**Calculated band gap and effective electron mass of crystals that contain strontium**

Calculations with GLLB-SC in GPAW provided the band gap and effective electron mass of 9 crystals that contain strontium, which are presented in the following table. Structural relaxation was carried out beforehand with a different method, PBEsol. The mean atomic mass given in the table is not a calculated quantity. It follows directly from the chemical formula.

```
crystal	band gap (eV)	mean atomic mass (u)	electron mass (mₑ)
SrTiO3 (cubic perovskite)	3.948	37	0.7
Sr2BN2Cl (R-3m)	5.234	42	0.5
SrSb2O6 (P-31m)	5.746	47	0.5
Sr2H2BrCl (P4mm)	6.989	49	0.5
Sr2ZnN2 (I4/mmm)	2.362	54	0.4
BaSrPbF6 (P3m1)	8.058	61	1.2
BaSrHf2O6 (P4/mmm)	6.725	68	0.6
SrIF (P6_3/mmc)	6.398	78	0.5
Sr3GeTe (P3m1)	1.545	93	0.3
```

The band gap ranges from 1.545 eV for Sr3GeTe to 8.058 eV for BaSrPbF6. For most pairs of crystals in the table, the one with the larger effective electron mass also has the larger band gap. SrTiO3 and Sr2H2BrCl go against this tendency. SrTiO3 has the larger effective electron mass of the two (0.7 mₑ against 0.5 mₑ). Yet its band gap is smaller: 3.948 eV against 6.989 eV.